For 8 crystals of space group P2_1/m, I give the band gap, lattice parameter b, formation energy and volume per atom below. These are calculated values, obtained with LDA as implemented in GPAW.

| crystal | band gap (eV) | b (Å) | formation energy (eV/atom) | volume per atom (Å³) |
|---|---|---|---|---|
| Ni2SiGe | 0.00 | 3.386 | −0.4952 | 12.153 |
| TiTaSi4 | 0.00 | 3.553 | −0.5122 | 14.040 |
| ZrTiSi2 | 0.00 | 3.668 | −0.9071 | 15.632 |
| GeSn2N4 | 0.77 | 3.279 | −0.0627 | 14.730 |
| HfS3 | 0.78 | 3.540 | −1.3967 | 19.167 |
| ZrS3 | 0.83 | 3.570 | −1.4401 | 19.465 |
| Hf2GeN4 | 1.55 | 3.329 | −1.2300 | 14.227 |
| K4I2BrCl | 3.80 | 4.593 | −1.9069 | 34.404 |

The 3 crystals that contain silicon have a mean band gap of 0.00 eV. The others average 1.55 eV. Where the formation energy is higher, the band gap is usually smaller. GeSn2N4 and TiTaSi4 do not fit the tendency. With −0.0627 eV/atom against −0.5122 eV/atom, GeSn2N4 has the higher formation energy, while its band gap of 0.77 eV is larger than the 0.00 eV of TiTaSi4.